## Calculated densities of states near the Fermi level for crystals of space group P-6m2

This table holds calculated densities of states near the Fermi level for 15 crystals of space group P-6m2. The method was MS2, and the program GPAW. The structures used were those relaxed previously with PBEsol, a separate method. The mean atomic mass requires no calculation of the kind described here. It is fixed by the formula. Calculations of this kind do not show whether all of these crystals can be made, and some of them exist only on paper.

```
crystal      DOS within 0.2 eV of the Fermi level (states/eV per atom)  mean atomic mass (u)
In2CO                                                             0.11                 64.41
TiWN2                                                             0.18                 64.93
Ba2Hf2P3I3                                                        0.22                110.53
ZrHfN2                                                            0.26                 74.43
Ba2Hf2P3Cl3                                                       0.26                 83.09
HfTiN2                                                            0.27                 63.59
TiMoN2                                                            0.30                 42.96
Cu2SnBi                                                           0.40                113.70
HfVN2                                                             0.44                 64.36
HfTaNi6                                                           0.47                 88.95
TaVBe2Ga2                                                         0.56                 64.89
Co3Pd                                                             0.60                 70.80
TiNbN2                                                            0.61                 42.20
Fe2CoNi                                                           0.95                 57.33
Sc4CdPb                                                           1.27                 83.24
```

The density of states near the Fermi level ranges from 0.11 states/eV per atom for In2CO to 1.27 states/eV per atom for Sc4CdPb. The values of the density of states near the Fermi level and of the mean atomic mass appear unrelated in this table.